### Calculated values of band gaps across crystals that contain lead

Using PBE+D3 as implemented in GPAW, we computed the band gaps of 6 crystals that contain lead. The table below summarizes these values. Before these calculations, the structures had been relaxed with PBEsol. The mean atomic mass listed here is fixed by the formula and is therefore not an outcome of the calculations.

```
crystal,structure,band gap (eV),mean atomic mass (u)
CsPbF3,cubic perovskite,2.65,79
CsPbCl3,cubic perovskite,1.91,89
BePbAs2,R3m,0.00,92
CsPbBr3,cubic perovskite,1.49,116
GePb2C,R3m,0.00,125
CsPbI3,cubic perovskite,1.22,144
```

The band gap drops steadily along CsPbF3 2.65 eV, CsPbCl3 1.91 eV, CsPbBr3 1.49 eV, CsPbI3 1.22 eV, in which only one element changes, each time to the next member down its group. As a rule, though not without exceptions, a higher mean atomic mass goes along with a smaller band gap in this set. An exception is CsPbI3: its mean atomic mass is higher than that of BePbAs2 (144 u against 92 u), yet its band gap is larger (1.22 eV against 0.00 eV).

Measured band gaps are usually larger than those obtained with PBE+D3.